### Calculated formation energy, longitudinal speed of sound and transverse speed of sound for crystals of three elements

Calculated with MACE-MPA-0 in MACE 0.3.16: formation energy, longitudinal speed of sound and transverse speed of sound for 13 crystals of three elements.

```
crystal,formation energy (eV/atom),longitudinal speed of sound (km/s),transverse speed of sound (km/s)
B4As3P (P-43m),-0.120,7.813,4.2
Ba2Cu2O3 (C2/m),-1.770,3.714,1.8
CuAuSn2 (Pnnm),-0.108,3.247,1.5
Ge4Te3S (Pm-3m),-0.087,4.146,2.4
Al4InN5 (R-3m),-0.877,9.055,5.4
TaNbSb2 (Imm2),-0.007,4.923,2.7
HgGeO3 (R-3c),-1.071,5.357,2.9
NbMo2N3 (P-3m1),-0.565,8.429,4.6
GaIn3As4 (P-43m),-0.260,4.017,2.1
Al6Ni5Cu (Cmmm),-0.587,6.507,3.3
Ta6SiGe (Pm-3),-0.277,5.020,2.6
Ti3AlN4 (R-3m),-1.596,9.291,5.4
Fe3CoB4 (Imm2),-0.374,8.127,4.8
```

The longitudinal speed of sound of Ti3AlN4, 9.291 km/s, is the highest in the table. That of CuAuSn2, 3.247 km/s, is the lowest. Longitudinal speed of sound tends to be higher where transverse speed of sound is higher. One exception: the transverse speed of sound of TaNbSb2 is higher than that of Ta6SiGe, 2.7 km/s against 2.6 km/s, yet its longitudinal speed of sound, 4.923 km/s, is lower than 5.020 km/s.